Calculations with HSE06@PBE in GPAW 26.7.0 supply the maximum gap near the Fermi level and maximum atomic spin moment of 11 point defects in crystals that contain iodine, and these values make up the table below. All structures entered the calculations in the form obtained from an earlier relaxation with PBE+D3(BJ).

```
crystal     crystal structure                                                                 defect  max. gap near the Fermi level (eV)  max. spin moment of an atom (μB)
NbSbI4Cl4                Imm2                              I vacancy (1-fold site), cell of 29 atoms                                0.46                              0.30
PbI2                CdI2 type  Ga-doped, −0.75% biaxial strain in the (0001) plane, cell of 27 atoms                                1.45                              0.24
Sb2SeSI2               Pmn2_1                                             Si-doped, cell of 24 atoms                                1.06                              0.22
SnPb2I4Br2               P3m1                                             Te-doped, cell of 36 atoms                                1.96                              0.20
LiAuI4                 P2_1/c                              I vacancy (2-fold site), cell of 23 atoms                                2.07                              0.19
MgPb3I8                  P2/m                                       H interstitial, cell of 25 atoms                                1.38                              0.17
PI3                       R-3                                       F interstitial, cell of 33 atoms                                1.58                              0.12
MgPbI4                  P-3m1                             I vacancy (next to 3 Pb), cell of 23 atoms                                1.60                              0.10
Pb2I3Br                  P3m1                                           Br vacancy, cell of 23 atoms                                1.81                              0.07
Pb2I3Cl                  P3m1                                       H interstitial, cell of 37 atoms                                2.06                              0.07
LaIO                   P4/nmm                                            I vacancy, cell of 23 atoms                                3.01                              0.04
```

The maximum gap near the Fermi level ranges from 0.46 eV for the I vacancy in NbSbI4Cl4 to 3.01 eV for the I vacancy in LaIO. The maximum atomic spin moment and the maximum gap near the Fermi level tend to move in opposite directions: where the maximum atomic spin moment is larger, the maximum gap near the Fermi level is mostly smaller.

Consider, as a counterexample, Te-doped SnPb2I4Br2 and the F interstitial in PI3. The maximum atomic spin moment is 0.20 μB for Te-doped SnPb2I4Br2 and 0.12 μB for the F interstitial in PI3, whereas the maximum gap near the Fermi level is 1.96 eV and 1.58 eV, so the maximum gap near the Fermi level of Te-doped SnPb2I4Br2 is larger despite its larger maximum atomic spin moment. A further exception should be recorded. Of the I vacancy in LiAuI4 and the I vacancy in MgPbI4, it is the I vacancy in LiAuI4 that has the larger maximum atomic spin moment (0.19 μB, compared with 0.10 μB for the I vacancy in MgPbI4). Nevertheless, its maximum gap near the Fermi level is larger, with 2.07 eV for the I vacancy in LiAuI4 and 1.60 eV for the I vacancy in MgPbI4.